The table below lists the density of states near the Fermi level and defect formation energy of 9 point defects in crystals that contain gold, all calculated with PBEsol in SIESTA 5.4.2.

```
crystal	crystal structure	defect	DOS within 0.4 eV of the Fermi level (states/eV per atom)	defect formation energy (eV)
Mg6AgAu	P4/mmm	Au vacancy, cell of 31 atoms	0.33	2.183
AgAu2	P-3m1	O interstitial, cell of 28 atoms	0.30	1.483
Au5Sb	R32	Sb vacancy, cell of 23 atoms	0.32	1.415
Al2Au	I4/mcm	Al-on-Au antisite, cell of 24 atoms	0.31	0.941
Na2Au	I4/mcm	Au vacancy, cell of 23 atoms	0.29	0.570
In3Au2Sn	R3m	Au-on-In antisite (site 1 of 3), cell of 24 atoms	0.35	0.403
InAuSb2	P3m1	In vacancy, cell of 35 atoms	0.56	0.150
CoAu3	Cu3Au type	Co vacancy, cell of 31 atoms	1.16	-0.099
LaAu	Cmcm	H interstitial, −0.5% biaxial strain in the (001) plane, cell of 25 atoms	0.77	-0.751
```

Of all the entries, the Co vacancy in CoAu3 shows the highest density of states near the Fermi level (1.16 states/eV per atom) and the Au vacancy in Na2Au the lowest (0.29 states/eV per atom). Crystals with a higher defect formation energy tend to have a lower density of states near the Fermi level, though the trend is not strict. The trend breaks for the Au vacancy in Mg6AgAu relative to the Au vacancy in Na2Au, where a higher defect formation energy (2.183 eV rather than 0.570 eV) comes with a density of states near the Fermi level that is higher, namely 0.33 states/eV per atom rather than 0.29 states/eV per atom. All defects here are neutral, with energies given for atoms exchanged with the pure elements.